**Band gap, surface energy and work function of films that contain antimony**

For 8 films that contain antimony, we calculated the band gap, surface energy and work function with LDA in GPAW 26.7.0, and the results are gathered in the table below.

```
crystal            crystal structure   film  band gap (eV)  surface energy (J/m²)  work function (eV)
ZnSnSb2(110)                   I-42d  6.6 Å           0.00                  0.641               4.920
TaNbSb2(100)                    Imm2  5.5 Å           0.00                  1.961               4.490
GaBSbAs(11-20)                   R3m  5.7 Å           0.00                  0.965               5.172
LaPd2Sb2(100)                 P4/nmm  9.2 Å           0.00                  0.969               4.374
AlSb(110)                zinc blende  6.5 Å           0.00                  0.741               5.156
ScNbCo2Sb2(11-20)                R3m  6.3 Å           0.00                  2.090               4.364
B3SbAs2(100)                    Imm2  5.2 Å           0.00                  1.670               5.559
SrAlAg2Sb(100)                  I4mm  8.9 Å           0.00                  0.943               3.750
```

The highest surface energy in the table belongs to ScNbCo2Sb2(11-20) (2.090 J/m²). The lowest surface energy belongs to ZnSnSb2(110) (0.641 J/m²). For this set of crystals, the work function and the surface energy vary without any clear link between them. LaPd2Sb2(100) and ScNbCo2Sb2(11-20) have nearly the same work function (4.374 eV and 4.364 eV), yet their values of surface energy differ clearly: 0.969 J/m² against 2.090 J/m².